## Table of density of states near the Fermi level and defect formation energy for point defects in crystals that contain silicon

The following table holds calculated values of the density of states near the Fermi level and defect formation energy for 10 point defects in crystals that contain silicon. The calculations were done with PBE in VASP.

| crystal | crystal structure | defect | DOS within 0.4 eV of the Fermi level (states/eV per atom) | defect formation energy (eV) |
|---|---|---|---|---|
| TiTaSi2 | R-3m | H interstitial, cell of 29 atoms | 0.57 | 0.968 |
| ZrTiSi2Ge2 | F222 | Ge-on-Ti antisite, cell of 36 atoms | 0.41 | 3.625 |
| NbSiC2 | R3m | Cu interstitial, cell of 29 atoms | 0.36 | 1.393 |
| TiMo2Si6 | C222 | B interstitial, cell of 37 atoms | 0.33 | 1.633 |
| TaSiC2 | P3m1 | Si-on-Ta antisite (site 3 of 3), cell of 36 atoms | 0.29 | 0.416 |
| W2MoSi5Ge | Cm | Si-on-W antisite (next to 1 Ge and 9 Si), cell of 27 atoms | 0.26 | 4.289 |
| HgSiSeC | – | Se-on-Si antisite, sheet, cell of 36 atoms | 0.25 | -1.139 |
| Be4NiSi | F-43m | Ni vacancy, cell of 23 atoms | 0.24 | 2.254 |
| Si3GeSn2C4 | P3m1 | Ge-on-C antisite (next to 1 Si), cell of 40 atoms | 0.10 | 2.873 |
| Si3Ge2C | Imm2 | Ge-on-C antisite, cell of 30 atoms | 0.07 | -0.211 |

Within this table, the defect formation energy gives no clear indication of the density of states near the Fermi level. The highest density of states near the Fermi level in the table is found for the H interstitial in TiTaSi2 (0.57 states/eV per atom), and the lowest for the Ge-on-C antisite in Si3Ge2C (0.07 states/eV per atom). Averaged over the 3 crystals that contain titanium, the density of states near the Fermi level comes to 0.44 states/eV per atom. The other crystals give a mean of 0.22 states/eV per atom. Only neutral defects were considered, and their energies were obtained for atoms exchanged with the pure elements.